Calculated mean nearest-neighbour distance and maximum zone-centre phonon frequency without LO shift of crystals of four elements

Using CP2K with PBE+D4, the mean nearest-neighbour distance and maximum zone-centre phonon frequency without LO shift were calculated for 9 crystals of four elements, and the results are gathered in the table. The mean atomic mass is included for reference. It follows from the formula and is not an outcome of the calculations.

```
crystal,structure,mean nearest-neighbour distance (Å),"max. phonon at Γ, no LO shift (cm⁻¹)",mean atomic mass (u)
GaInTeSe,R3m,2.6472,258.89,97.8
Rb3K3Ag2O2,P4mm,2.9359,278.45,62.1
ZnCdSeS,P3m1,2.4227,293.77,72.2
Al3InSb2As2,Amm2,2.5605,345.30,73.6
AlGa2As2N,Imm2,2.2232,483.66,55.0
AlIn2AsN2,P3m1,2.1353,581.14,59.9
InBSbAs,Pmm2,2.2865,634.08,80.6
GaBAsN,P3m1,1.8037,870.13,42.4
CaAg2H2Cl2,P4/mmm,2.3278,1658.35,47.0
```

Among these crystals, CaAg2H2Cl2 has the highest maximum zone-centre phonon frequency without LO shift at 1658.35 cm⁻¹, while GaInTeSe has the lowest at 258.89 cm⁻¹. The maximum zone-centre phonon frequency without LO shift and the mean nearest-neighbour distance tend to run counter to each other, with a higher maximum zone-centre phonon frequency without LO shift generally accompanied by a smaller mean nearest-neighbour distance. Still, there are departures from the trend, such as CaAg2H2Cl2 and AlIn2AsN2. Here CaAg2H2Cl2 has the higher maximum zone-centre phonon frequency without LO shift, at 1658.35 cm⁻¹ against 581.14 cm⁻¹, while its mean nearest-neighbour distance is larger, at 2.3278 Å against 2.1353 Å.